### Lattice parameter b, transverse speed of sound and lattice parameter a of crystals of space group P2_1 that contain germanium

The following table collects the lattice parameter b, transverse speed of sound and lattice parameter a for 6 crystals of space group P2_1 that contain germanium. Every entry comes from a calculation with SevenNet-l3i5 in SevenNet. As always with such calculations, they do not show whether all of these crystals can be made, and some have only been studied on paper.

| crystal | b (Å) | transverse speed of sound (km/s) | a (Å) |
|---|---|---|---|
| SiGeP2O | 5.872 | 2.5 | 5.9310 |
| Ru2SiGe | 4.834 | 2.3 | 4.8115 |
| CoPdGe2 | 4.740 | 1.6 | 4.7407 |
| NiRuSiGe | 4.649 | 2.5 | 4.7085 |
| CoIrSiGe | 4.609 | 2.0 | 4.6298 |
| CoNiSiGe | 4.603 | 2.5 | 4.5577 |

Of all the crystals listed, SiGeP2O has the largest lattice parameter a, 5.9310 Å, while CoNiSiGe has the smallest, 4.5577 Å. Sorted by lattice parameter a, the crystals stand in the same order as sorted by lattice parameter b, with no exceptions. The mean lattice parameter a is 4.6427 Å for the 3 crystals that contain cobalt and 5.1503 Å for those that do not.